## Effective hole mass and mean nearest-neighbour distance for a set of crystals that contain selenium

The table lists effective hole mass and mean nearest-neighbour distance for 6 crystals that contain selenium. All values were calculated with PBEsol in the unnamed plane-wave code.

| crystal | structure | hole mass (mₑ) | mean nearest-neighbour distance (Å) |
|---|---|---|---|
| Li2Al2TeSe3 | C2 | 0.53 | 2.4585 |
| Zn4PbSe5 | R3m | 0.42 | 2.4853 |
| Cd3Se2S | Cc | 0.18 | 2.5606 |
| Li2YSbTeSe3 | Pm | 0.26 | 2.7803 |
| YBi3Se2O4 | Amm2 | 0.50 | 2.4527 |
| In2Se2S | P1 | 0.36 | 2.5218 |

Li2YSbTeSe3 has the largest mean nearest-neighbour distance in the table, at 2.7803 Å. YBi3Se2O4 has the smallest, at 2.4527 Å. The mean nearest-neighbour distance and the effective hole mass tend to move in opposite directions in this table. The tendency does not hold for Li2Al2TeSe3 and YBi3Se2O4. Here Li2Al2TeSe3 has the larger mean nearest-neighbour distance, 2.4585 Å against 2.4527 Å, but a larger effective hole mass, 0.53 mₑ against 0.50 mₑ.